For a first look at point defects in crystals that contain fluorine, the table shows the distance to the site's neighbours, substitution energy and change in volume per atom of 15 of them, as calculated with PBEsol in GPAW.

| crystal | crystal structure | defect | mean distance to neighbours (Å) | substitution energy (eV) | change in volume (%) |
|---|---|---|---|---|---|
| BaSrI2F2 | P2_1/m | S-doped, cell of 24 atoms | 3.06 | 5.14 | -0.77 |
| Cs3RbF4 | Pm-3m | Ba-doped, cell of 32 atoms | 2.61 | 0.30 | 3.47 |
| PbF2 | Immm | Bi-doped, +1.6% biaxial strain in the (110) plane, cell of 24 atoms | 2.43 | 2.31 | -0.05 |
| KHF2 | I4/mcm | Ca-doped, cell of 32 atoms | 2.40 | 0.97 | 2.36 |
| CaF2 | fluorite | O-doped, cell of 24 atoms | 2.35 | 4.60 | 0.64 |
| InCuF4 | C2/m | Sn-doped, cell of 30 atoms | 2.35 | 0.08 | -0.67 |
| BaF2 | fluorite | Y-doped, cell of 24 atoms | 2.31 | 1.36 | -4.01 |
| Cd2HgF6 | P-3m1 | Cu-doped, cell of 36 atoms | 2.30 | 2.83 | -0.16 |
| CsCdF3 | cubic perovskite | Ag-doped, cell of 35 atoms | 2.24 | 3.43 | -0.29 |
| RbVF3 | cubic perovskite | Sn-doped, cell of 40 atoms | 2.24 | 1.66 | 5.26 |
| YF3 | ReO3 type | In-doped, cell of 32 atoms | 2.10 | 6.50 | -1.55 |
| KIF4 | I4/mcm | Te-doped, cell of 24 atoms | 2.05 | -1.17 | -0.71 |
| MnF2 | P4_2/mnm | Ni-doped, cell of 24 atoms | 2.03 | 1.66 | -2.38 |
| Cs2SiF6 | Fm-3m | Ga-doped, cell of 36 atoms | 1.92 | 6.67 | 0.69 |
| AlF3 | R-3c | Ga-doped, cell of 32 atoms | 1.91 | 3.78 | 0.68 |

The distance to the site's neighbours runs from 1.91 Å for Ga-doped AlF3 up to 3.06 Å for S-doped BaSrI2F2. For this set of crystals, there is no clear link between the substitution energy and the distance to the site's neighbours.

We treat every defect as neutral, with energies given for atoms exchanged with the pure elements.